## Computed elastic constant C11, volume per atom and elastic constant C12 for crystals of space group P-4m2

We calculated the elastic constant C11, volume per atom and elastic constant C12 of 15 crystals of space group P-4m2 with PBEsol, using VASP, and collect the results here.

| crystal | C11 (GPa) | volume per atom (Å³) | C12 (GPa) |
|---|---|---|---|
| Cd2TeS | 77 | 29.306 | 30.5 |
| Hg2SeS | 82 | 27.235 | 34.7 |
| TlCuSe2 | 86 | 25.206 | 34.4 |
| CdHgS2 | 90 | 25.157 | 38.8 |
| CsYCdN2 | 99 | 23.959 | 54.4 |
| GaIn3As4 | 101 | 26.829 | 28.0 |
| ZnHgS2 | 106 | 22.155 | 39.5 |
| Pt2IN | 140 | 18.287 | 81.1 |
| Si7C | 191 | 17.260 | 57.1 |
| Pt2NCl | 198 | 15.018 | 91.1 |
| YInN2 | 198 | 16.647 | 69.8 |
| Lu2O3 | 206 | 14.520 | 125.0 |
| NbSiC2 | 345 | 12.225 | 88.3 |
| ScAl2Ga3N6 | 347 | 11.514 | 56.3 |
| HfNbO4 | 427 | 10.536 | 233.3 |

The volume per atom spans from 10.536 Å³ for HfNbO4 to 29.306 Å³ for Cd2TeS. In general, crystals with a larger volume per atom have a lower elastic constant C11, although the relation is only approximate. Compare GaIn3As4 and CdHgS2. The volume per atom is larger for GaIn3As4 (26.829 Å³ against 25.157 Å³), but the elastic constant C11 of GaIn3As4 is higher (101 GPa against 90 GPa), contrary to the trend. Taking only the 4 crystals that contain sulfur, the mean volume per atom is 25.963 Å³. The remaining crystals average 17.455 Å³.